# Table of effective hole mass, volume per atom and effective electron mass for crystals of two elements

Here are effective hole mass, volume per atom and effective electron mass for 6 crystals of two elements. The calculations used PBE+D3(BJ) and were carried out in CP2K 2026.2. The mean atomic mass is derived from the formula, not from the calculations.

<table>
<tr><th>crystal</th><th>structure</th><th>hole mass (mₑ)</th><th>volume per atom (Å³)</th><th>electron mass (mₑ)</th><th>mean atomic mass (u)</th></tr>
<tr><td>RbO</td><td>Immm</td><td>2.869</td><td>22.56</td><td>0.65</td><td>51</td></tr>
<tr><td>Al2O3</td><td>R-3</td><td>2.088</td><td>9.01</td><td>0.40</td><td>20</td></tr>
<tr><td>CuCl</td><td>wurtzite</td><td>0.783</td><td>19.12</td><td>0.20</td><td>49</td></tr>
<tr><td>MgTe</td><td>zinc blende</td><td>0.384</td><td>33.73</td><td>0.16</td><td>76</td></tr>
<tr><td>B2Te5</td><td>I4/m</td><td>0.328</td><td>26.04</td><td>0.36</td><td>94</td></tr>
<tr><td>BP</td><td>R-3m</td><td>0.269</td><td>11.50</td><td>0.35</td><td>21</td></tr>
</table>

The volumes per atom mostly follow the mean atomic masses. A crystal with a higher mean atomic mass usually has a larger volume per atom. B2Te5 and MgTe run against this tendency. The mean atomic mass of B2Te5 is higher, at 94 u against 76 u. Yet its volume per atom is smaller, at 26.04 Å³ against 33.73 Å³.